### Calculated density of states near the Fermi level and work function for films that contain tin

Calculated quantities: density of states near the Fermi level and work function. Set: 8 films that contain tin. Method: HSE06. Program: the unnamed code. Atomic positions and cell parameters were taken from a preceding r2SCAN relaxation.

| crystal | crystal structure | film | DOS within 0.2 eV of the Fermi level (states/eV per atom) | work function (eV) |
|---|---|---|---|---|
| RuSn2(100) | I4/mcm | 12.7 Å | 0.517 | 4.3 |
| Nb4Sn3(101) | I4/mmm | 3.5 Å | 0.737 | 3.7 |
| InSnBi(100) | I4mm | 3.6 Å | 0.464 | 4.0 |
| FeSn(10-11) | P6/mmm | 11.5 Å | 0.349 | 4.3 |
| ZrHfSn(10-10) | P-62m | 6.7 Å | 0.849 | 3.9 |
| TaSn2(101) | I4/mcm | 8.6 Å | 0.354 | 4.3 |
| CaRu4Sn6(001) | I-42m | 14.7 Å | 0.447 | 4.6 |
| NiIrSn4(101) | P4/mmm | 14.5 Å | 0.256 | 4.3 |

On the whole, density of states near the Fermi level decreases as work function increases. Entries with a larger work function mostly show a lower density of states near the Fermi level. Compare CaRu4Sn6(001) (work function 4.6 eV, density of states near the Fermi level 0.447 states/eV per atom) with NiIrSn4(101) (work function 4.3 eV, density of states near the Fermi level 0.256 states/eV per atom). Here the crystal with the larger work function has the higher density of states near the Fermi level. Density of states near the Fermi level ranges from 0.256 states/eV per atom for NiIrSn4(101) to 0.849 states/eV per atom for ZrHfSn(10-10).